Calculation record: substitution energy, change in volume per atom and distance to the site's neighbours of point defects in crystals that contain molybdenum

For 6 point defects in crystals that contain molybdenum, the substitution energy, change in volume per atom and distance to the site's neighbours were calculated with rVV10, using the unnamed plane-wave code, and are listed below.

| crystal | crystal structure | defect | substitution energy (eV) | change in volume (%) | mean distance to neighbours (Å) |
|---|---|---|---|---|---|
| WMoSn2S8 | Pmm2 | Al-doped, cell of 24 atoms | -1.2 | -1.0 | 2.550 |
| WMoTe3S | P3m1 | Sc-doped, cell of 24 atoms | -0.4 | 1.2 | 2.853 |
| Mo4Te5S3 | Cm | Cl-doped, cell of 24 atoms | 0.8 | 0.5 | 2.566 |
| WMoTe2S2 | Cm | Al-doped, cell of 36 atoms | 2.4 | 0.5 | 2.693 |
| WMo3S8 | P-6m2 | Bi-doped, cell of 36 atoms | 3.0 | 2.3 | 2.948 |
| MoO3 | P2_1/m | H-doped, cell of 32 atoms | 3.5 | -0.3 | 1.937 |

In the table, the distance to the site's neighbours of Bi-doped WMo3S8 (2.948 Å) is the largest, and that of H-doped MoO3 (1.937 Å) the smallest. In most cases, a larger distance to the site's neighbours goes with a larger change in volume per atom. Compared with H-doped MoO3, Al-doped WMoSn2S8 has a larger distance to the site's neighbours (2.550 Å against 1.937 Å) but a change in volume per atom that is smaller (-1.0 % against -0.3 %). This pair runs against the tendency.

The defects are neutral, and their energies are for atoms exchanged with the pure elements.